Crystals that contain barium: maximum zone-centre phonon frequency without LO shift, mean nearest-neighbour distance and minimum optical phonon frequency

For 17 crystals that contain barium, I give the maximum zone-centre phonon frequency without LO shift, mean nearest-neighbour distance and minimum optical phonon frequency below. These are calculated values, obtained with MACE-MPA-0 as implemented in MACE.

| crystal | max. phonon at Γ, no LO shift (cm⁻¹) | mean nearest-neighbour distance (Å) | min. optical phonon at Γ (cm⁻¹) |
|---|---|---|---|
| BaO2 (I4/mmm) | 921.2 | 1.890 | 161 |
| BaZrAl2O6 (R32) | 729.9 | 2.019 | -249 |
| Ba2SrTi3O9 (Pmm2) | 750.5 | 2.085 | -125 |
| BaHf2SnO6 (Pmm2) | 688.8 | 2.179 | 11 |
| Ba2TaIrO6 (P4/mmm) | 638.8 | 2.188 | 65 |
| Ba4CaSn5O15 (P4/mmm) | 751.3 | 2.243 | -127 |
| Ba2NbSbO6 (P4/mmm) | 577.6 | 2.254 | -130 |
| BaZrHfPbO6 (Pmmm) | 746.8 | 2.269 | -101 |
| Ba2SnPbO6 (Fm-3m) | 671.2 | 2.279 | -108 |
| BaPt4Si4 (I4/m) | 370.4 | 2.525 | 39 |
| BaHfS2 (R3m) | 324.7 | 2.586 | 40 |
| Ba2AlOsSe6 (Fm-3m) | 202.7 | 2.736 | -96 |
| Ba3BiN (P6_3/mmc) | 321.1 | 2.957 | 18 |
| BaMoSb2 (I4/mmm) | 164.7 | 3.014 | -126 |
| Ba3P (P6_3/mcm) | 234.3 | 3.138 | 33 |
| Ba2SrBiP (P4/mmm) | 178.6 | 3.221 | 34 |
| Ba2Sn3 (Immm) | 111.6 | 3.276 | 38 |

The highest maximum zone-centre phonon frequency without LO shift in the table belongs to BaO2, at 921.2 cm⁻¹, and the lowest to Ba2Sn3, at 111.6 cm⁻¹. I see a tendency for a higher maximum zone-centre phonon frequency without LO shift to go with a smaller mean nearest-neighbour distance. It is not without exceptions. Compare Ba4CaSn5O15 with BaZrAl2O6: Ba4CaSn5O15 has the higher maximum zone-centre phonon frequency without LO shift (751.3 cm⁻¹ versus 729.9 cm⁻¹), but a mean nearest-neighbour distance (2.243 Å) that is larger than that of BaZrAl2O6 (2.019 Å). For the 9 entries that contain oxygen, the mean maximum zone-centre phonon frequency without LO shift comes to 719.6 cm⁻¹. For the others it is 238.5 cm⁻¹. Reading the table: frequencies below zero stand for imaginary modes, and a structure with such a mode is not stable in this form.